Calculations with LDA in CP2K supplied the volume per atom and density shown below for 9 crystals that contain germanium. The mean atomic mass requires no calculation beyond the formula itself.

```
crystal             volume per atom (Å³)  density (g/cm³)  mean atomic mass (u)
Ca3GeO (Pm-3m)                      20.0             3.47                 41.77
GeS (Pnma)                          19.1             4.55                 52.34
VMoSi2Ge2 (Aem2)                    13.5             7.16                 58.05
YMgGe (Cmcm)                        21.3             4.82                 61.95
Ge5Sn (Cm)                          23.6             5.66                 80.31
Sc2GeTe3Se (Imm2)                   26.1             5.68                 89.19
Si2Ge2Sn3Pb (Fmm2)                  26.8             5.92                 95.59
CrGeTe3 (R-3)                       26.6             6.33                101.49
GeSn3Te4 (R3m)                      29.7             6.55                117.39
```

Crystals with a higher mean atomic mass tend to have a higher density as well, although the relation is not strict. One exception is Sc2GeTe3Se: its mean atomic mass of 89.19 u is higher than the 58.05 u of VMoSi2Ge2, but its density, 5.68 g/cm³, is lower than that of VMoSi2Ge2, 7.16 g/cm³.

Although the atoms of Sc2GeTe3Se are heavier, it is the less dense of the two because they take up more room, with a volume per atom of 26.1 Å³ against 13.5 Å³ for VMoSi2Ge2. Density is mean atomic mass divided by volume per atom, so this accounts for the difference. The density is highest for VMoSi2Ge2 and lowest for Ca3GeO, the two values being 7.16 g/cm³ and 3.47 g/cm³.